Values of band gap and formation energy across crystals of space group R-3m that contain oxygen

This table holds the band gap and formation energy for 7 crystals of space group R-3m that contain oxygen. None of it is measured: the numbers were computed with PBE, using CP2K. The mean atomic mass column is taken from the formula, not from any of the runs.

| crystal | band gap (eV) | mean atomic mass (u) | formation energy (eV/atom) |
|---|---|---|---|
| Cr3FeCo2O8 | 0.00 | 33 | −1.5859 |
| Mn3Cu2O5 | 0.00 | 37 | −1.1146 |
| Li2Pd3SeO8 | 0.00 | 39 | −0.7000 |
| Ca2TeO | 0.64 | 56 | −1.9633 |
| LaTaO4 | 2.68 | 64 | −3.0377 |
| Sr2TeO | 1.05 | 80 | −1.9563 |
| Ba2TeO | 1.07 | 105 | −1.9469 |

There is a rough trend in the table: a larger band gap mostly comes with a higher mean atomic mass. For LaTaO4 and Sr2TeO the rule breaks down. The band gap is 2.68 eV for LaTaO4 and 1.05 eV for Sr2TeO, while the mean atomic mass is 64 u for LaTaO4 and 80 u for Sr2TeO, so the mean atomic mass of LaTaO4 is lower. Each step down the group in Ca2TeO 0.64 eV, Sr2TeO 1.05 eV, Ba2TeO 1.07 eV brings a higher value of the band gap. The band gaps here come from PBE, which usually gives values below the measured ones.